Here we consider 11 crystals that contain chromium and report their formation energy, net spin moment per atom and mean nearest-neighbour distance, which were calculated at the PBEsol level with VASP 6.6.1.

| crystal | formation energy (eV/atom) | net moment per atom (μB) | mean nearest-neighbour distance (Å) |
|---|---|---|---|
| CrBe12 (I4/mmm) | -0.05 | 0.1 | 2.134 |
| VCr2O6 (P-42_1m) | -2.17 | 0.6 | 1.871 |
| CrCoSb4 (P2/m) | -0.05 | 0.3 | 2.547 |
| TiCrCoNiSb2 (R3m) | -0.31 | 0.5 | 2.461 |
| CaLu2CrO6 (R-3) | -2.93 | 0.2 | 2.009 |
| Cr2Pt2SnSb (R3m) | -0.08 | 1.0 | 2.637 |
| Nb2Cr2C3 (I4/mmm) | -0.11 | 0.2 | 2.045 |
| CrSbO4 (Cmcm) | -1.47 | 0.5 | 1.927 |
| NbCrSe4 (Cmmm) | -0.49 | 0.4 | 2.458 |
| HfTiCr2N2 (Pm) | -0.95 | 0.2 | 1.999 |
| CrNiBi2O6 (R3) | -1.37 | 0.4 | 2.022 |

In most cases, a crystal with a larger mean nearest-neighbour distance than another also has a higher formation energy. Not every pair follows this pattern. Although TiCrCoNiSb2 has a larger mean nearest-neighbour distance than CrBe12, 2.461 Å versus 2.134 Å, its formation energy of -0.31 eV/atom is lower than that of CrBe12, which is -0.05 eV/atom. The comparison of CaLu2CrO6 with CrSbO4 gives a further case of this kind. With a mean nearest-neighbour distance of 2.009 Å, CaLu2CrO6 lies above CrSbO4 at 1.927 Å, and still its formation energy (-2.93 eV/atom) is lower than that of CrSbO4 (-1.47 eV/atom). Among these crystals, Cr2Pt2SnSb has the largest mean nearest-neighbour distance, at 2.637 Å, while VCr2O6 has the smallest, at 1.871 Å.